For 10 crystals of space group P3m1, the shear modulus, density and elastic constant C12 were obtained from r2SCAN+rVV10 calculations carried out in the unnamed code, and the results are compiled below.

| crystal | shear modulus (GPa) | density (g/cm³) | C12 (GPa) |
|---|---|---|---|
| PbI2 | 6.8 | 6.019 | 10.5 |
| PbBr2 | 7.1 | 5.784 | 13.5 |
| PbCl2 | 7.5 | 5.081 | 20.4 |
| ScInGe2S5 | 13.7 | 3.909 | 44.4 |
| InGe2BiS5 | 16.0 | 5.145 | 53.6 |
| SnSeS | 20.4 | 5.152 | 33.3 |
| Hf2SeS3 | 26.5 | 6.385 | 27.8 |
| PtSeO | 50.4 | 10.697 | 84.2 |
| PtSO | 54.2 | 9.505 | 86.0 |
| AlGaPN | 57.4 | 3.821 | 85.0 |

A higher elastic constant C12 is generally accompanied by a higher shear modulus, although the trend is not strict. An exception is provided by ScInGe2S5 and Hf2SeS3: ScInGe2S5 has the higher elastic constant C12 (44.4 GPa against 27.8 GPa), yet its shear modulus is lower (13.7 GPa against 26.5 GPa). The mean elastic constant C12 is 14.8 GPa for the 3 members that contain lead and 59.2 GPa for the remainder of the set.